This entry collects the effective electron mass, effective hole mass and mean nearest-neighbour distance of 12 sheets that contain selenium. The values are results of PBE+D3(BJ) calculations performed with VASP.

| crystal | form | electron mass (mₑ) | hole mass (mₑ) | mean nearest-neighbour distance (Å) |
|---|---|---|---|---|
| Zr3HfSe8 | single layer | 0.32 | 0.2 | 2.5960 |
| ZrSeS | 3 layers | 0.43 | 0.2 | 2.6003 |
| Hf2SnSe3S3 | 2 layers | 0.37 | 0.2 | 2.5902 |
| Bi4Sb2Te6Se3 | 2 layers | 0.09 | 0.3 | 2.9899 |
| BiSb3Te2Se4 | 2 layers | 0.10 | 0.3 | 2.8530 |
| Sb2TeSe2 | 2 layers | 0.11 | 0.3 | 2.9080 |
| GeSnSe2S2 | single layer | 0.33 | 0.4 | 2.5249 |
| PtSnSe3S | single layer | 0.48 | 0.4 | 2.5020 |
| Bi3SbTe3Se3 | single layer | 0.10 | 0.5 | 2.9281 |
| YInSe2S | 2 layers | 0.47 | 0.6 | 2.7028 |
| WMoTeSe3 | single layer | 0.54 | 0.6 | 2.5629 |
| GaIn3Se4 | 2 layers | 0.15 | 2.1 | 2.5879 |

The values of mean nearest-neighbour distance lie between 2.5020 Å, found for PtSnSe3S, and 2.9899 Å, found for Bi4Sb2Te6Se3. Taken as a whole, the table shows a smaller mean nearest-neighbour distance for crystals whose effective electron mass is larger.

The tendency does not hold for YInSe2S and GaIn3Se4. With an effective electron mass of 0.47 mₑ, YInSe2S lies above GaIn3Se4 at 0.15 mₑ, yet the mean nearest-neighbour distance of YInSe2S is larger, with 2.7028 Å against 2.5879 Å. A further exception is found in ZrSeS and GeSnSe2S2: ZrSeS has the larger effective electron mass (0.43 mₑ against 0.33 mₑ), yet its mean nearest-neighbour distance (2.6003 Å) is larger than that of GeSnSe2S2 (2.5249 Å).